### Calculated values: Fermi velocity and mean nearest-neighbour distance of crystals that contain nitrogen

In the following table, 6 crystals that contain nitrogen are compared by their Fermi velocity and mean nearest-neighbour distance, as calculated with HISS+SOC in the unnamed plane-wave code.

\begin{tabular}{lrr}
\hline
crystal & mean Fermi velocity (×10⁵ m/s) & mean nearest-neighbour distance (Å) \\
\hline
NbGaN2 & 4.241 & 1.97 \\
WMoN2 & 3.936 & 1.96 \\
TaWN2 & 2.934 & 1.95 \\
NbAlN2 & 3.094 & 1.93 \\
AlWN2 & 2.724 & 1.88 \\
NbVN2 & 5.629 & 1.87 \\
\hline
\end{tabular}

At 5.629 ×10⁵ m/s, NbVN2 has the highest Fermi velocity in the table, and AlWN2, at 2.724 ×10⁵ m/s, has the lowest. Within this set, the mean nearest-neighbour distance does not follow the Fermi velocity in any recognizable way. Averaged over the 3 crystals that contain niobium, the Fermi velocity is 4.321 ×10⁵ m/s. The remaining crystals give a mean of 3.198 ×10⁵ m/s.